### Crystals of space group Imm2 that contain arsenic, calculated density, formation energy and mean nearest-neighbour distance

Below are 9 crystals of space group Imm2 that contain arsenic with their density, formation energy and mean nearest-neighbour distance. Each value was computed in MACE 0.3.16 at the MACE-MPA-0 level.

```
crystal,density (g/cm³),formation energy (eV/atom),mean nearest-neighbour distance (Å)
Al2GaAsP2,3.34,-0.523,2.39
AlGa2As2P,4.26,-0.438,2.41
AlIn2AsP2,4.29,-0.349,2.47
AlIn2As3,4.87,-0.314,2.54
BaMnPbAs,6.74,-0.312,2.94
AlIn4AsP4,4.39,-0.292,2.54
Ga3AsN2,5.76,-0.209,2.07
GeAs2Te2S2,5.05,0.012,2.48
In2BAs3,5.38,0.033,2.32
```

Of all entries, In2BAs3 shows the highest formation energy, 0.033 eV/atom. At the other end is Al2GaAsP2, with -0.523 eV/atom. In most cases, where the density is higher, the formation energy is higher. Compare BaMnPbAs and GeAs2Te2S2. BaMnPbAs has the higher density, 6.74 g/cm³ against 5.05 g/cm³. Its formation energy, -0.312 eV/atom, is still lower than the 0.012 eV/atom of GeAs2Te2S2. Split the table by whether the crystals contain aluminium. The 5 that do have a mean formation energy of -0.383 eV/atom. The others have -0.119 eV/atom.